## Crystals that contain lithium compared by elastic constant C11, density of states near the Fermi level, volume per atom and shear modulus

The values below are calculated with PBE in GPAW and cover the elastic constant C11, density of states near the Fermi level, volume per atom and shear modulus of 16 crystals that contain lithium.

```
crystal,C11 (GPa),DOS within 0.2 eV of the Fermi level (states/eV per atom),volume per atom (Å³),shear modulus (GPa)
Li2LaCd (Heusler),44.6,1.2,23.397,8.87
Li2LaIn (Heusler),74.7,0.3,22.657,26.91
LiMgSn (half-Heusler),48.5,0.4,22.165,12.95
Li3Pb (Fm-3m),34.6,0.3,18.784,16.81
Li3In (Fm-3m),33.3,0.4,18.350,14.72
LiMg2Zn (Heusler),62.2,0.3,18.167,31.26
LiMgHgPd (F-43m),76.3,0.4,17.364,17.63
Li3Zn (Fm-3m),26.9,0.5,16.525,8.88
Li2Ag (P6/mmm),50.0,0.3,16.434,13.50
Li3Ga (Fm-3m),35.7,0.4,16.246,16.45
Li3Cu (Cu3Au type),34.1,0.4,15.417,11.86
LiMgPd2 (Heusler),110.7,0.2,14.902,34.20
LiZnFe2As2 (P4mm),178.0,0.6,14.455,50.37
LiTaRu2 (Heusler),284.3,0.8,14.297,67.95
LiPd (CsCl type),95.9,0.3,13.531,29.07
LiCrRu2 (Heusler),297.6,0.8,12.391,74.47
```

A higher elastic constant C11 largely goes together with a higher shear modulus, though not for every pair of crystals. Li2LaCd departs from this trend: its elastic constant C11 is higher than that of Li3In (44.6 GPa against 33.3 GPa), yet its shear modulus is lower (8.87 GPa against 14.72 GPa).